Calculations with PBE+D3(BJ) in CP2K give the electron affinity and minimum direct gap of the 6 films with (11-20) faces that contain carbon shown in the table. Structural relaxation was carried out separately, with PBEsol, prior to these calculations.

| crystal | crystal structure | film | electron affinity (eV) | minimum direct gap (eV) |
|---|---|---|---|---|
| SiC(11-20) | wurtzite | 7.7 Å, H-capped | 2.0 | 3.127 |
| ZnSiCS(11-20) | R3m | 6.6 Å | 3.8 | 1.366 |
| Si2GeSnC2(11-20) | P3m1 | 3.5 Å | 4.2 | 0.914 |
| Si4Ge2SnC3(11-20) | P3m1 | 3.5 Å | 4.2 | 0.807 |
| Si2GeC(11-20) | R3m | 3.4 Å | 4.2 | 0.699 |
| SiC3(11-20) | R3m | 5.6 Å | 4.5 | 0.495 |

A larger minimum direct gap mostly goes with a smaller electron affinity in this table. Of all entries, SiC3(11-20) has the largest electron affinity (4.5 eV) and SiC(11-20) the smallest (2.0 eV).